# Results for oxygen vacancies: maximum atomic spin moment and maximum gap near the Fermi level

The table below lists the maximum atomic spin moment and maximum gap near the Fermi level of 11 oxygen vacancies, which I calculated with HSE06 in VASP 6.6.1. The crystal structures had been relaxed with r2SCAN before these calculations.

| crystal | crystal structure | defect | max. spin moment of an atom (μB) | max. gap near the Fermi level (eV) |
|---|---|---|---|---|
| BaTiO3 | Amm2 | O vacancy (next to 2 Ti), cell of 29 atoms | 0.37 | 2.3 |
| Na14Mn2O9 | P-3 | O vacancy (site 2 of 3), cell of 24 atoms | 4.42 | 0.9 |
| Mg6NiO8 | Fm-3m | O vacancy (6-fold site), cell of 59 atoms | 0.65 | 1.7 |
| ZnCr2O4 | I4_1/amd | O vacancy, cell of 27 atoms | 3.02 | 2.8 |
| Tl2O | – | O vacancy, sheet, cell of 35 atoms | 0.00 | 0.5 |
| LiRuBi2O6 | P2_1/c | O vacancy (4-fold site), cell of 39 atoms | 2.03 | 0.7 |
| MgMnTeO6 | P312 | O vacancy, cell of 26 atoms | 3.29 | 1.6 |
| TaVO5 | Pnma | O vacancy (site 1 of 4), cell of 27 atoms | 1.65 | 1.8 |
| Mn2O3 | Ia-3 | O vacancy, cell of 39 atoms | 4.26 | 0.5 |
| HfWO5 | C2 | O vacancy (next to 2 W), cell of 27 atoms | 0.84 | 2.0 |
| TiVO3 | R3c | O vacancy, cell of 39 atoms | 2.44 | 1.1 |

Plotting the maximum gap near the Fermi level against the maximum atomic spin moment for these crystals gave no clear pattern.